**Elastic constant C12 and density of crystals of four elements**

For 15 crystals of four elements, the elastic constant C12 and density were calculated with PET-OMat-S, using UPET 0.3.1. The results are given in the following table.

| crystal | structure | C12 (GPa) | density (g/cm³) |
|---|---|---|---|
| HfTaNb4N6 | P3m1 | 193.3 | 10.11 |
| CrMoCN | P-6m2 | 186.2 | 7.83 |
| ZrTi3Nb2N6 | P3m1 | 155.2 | 6.64 |
| Zr2VCN2 | P3m1 | 146.6 | 6.73 |
| MgAl4CoO8 | F-43m | 144.5 | 3.88 |
| LiAlCuAu | F-43m | 95.8 | 8.64 |
| YFeNiSi2 | I-4m2 | 75.5 | 5.83 |
| LaCoAgGe2 | I-4m2 | 56.1 | 7.70 |
| In4Sb2PN | R3m | 43.4 | 5.48 |
| CaCoNiAs2 | I-4m2 | 37.1 | 6.15 |
| Mg3SnTe2S2 | P4/mmm | 35.2 | 4.31 |
| ZnAg2SiTe4 | I-4 | 35.1 | 5.54 |
| Ga5SbAs3P | R3m | 32.3 | 4.94 |
| Cs2ZrNi3F12 | R-3m | 31.9 | 4.11 |
| MgCd3Te2Se2 | P3m1 | 31.6 | 4.95 |

In most cases, a higher elastic constant C12 was accompanied by a higher density. This did not hold for MgAl4CoO8 and ZnAg2SiTe4. The elastic constant C12 of MgAl4CoO8, 144.5 GPa, exceeded that of ZnAg2SiTe4, 35.1 GPa, but the density of MgAl4CoO8 was lower, at 3.88 g/cm³ against 5.54 g/cm³. The elastic constant C12 was almost equal for Zr2VCN2 (146.6 GPa) and MgAl4CoO8 (144.5 GPa), whereas the density was 6.73 g/cm³ for the former and 3.88 g/cm³ for the latter. Of the crystals in the table, HfTaNb4N6 had the highest density, at 10.11 g/cm³, and MgAl4CoO8 the lowest, at 3.88 g/cm³. The 3 crystals that contain magnesium had a mean density of 4.38 g/cm³, against 6.64 g/cm³ for the others. The calculations gave no indication of whether every crystal considered could be synthesized. Some were known only as hypothetical structures.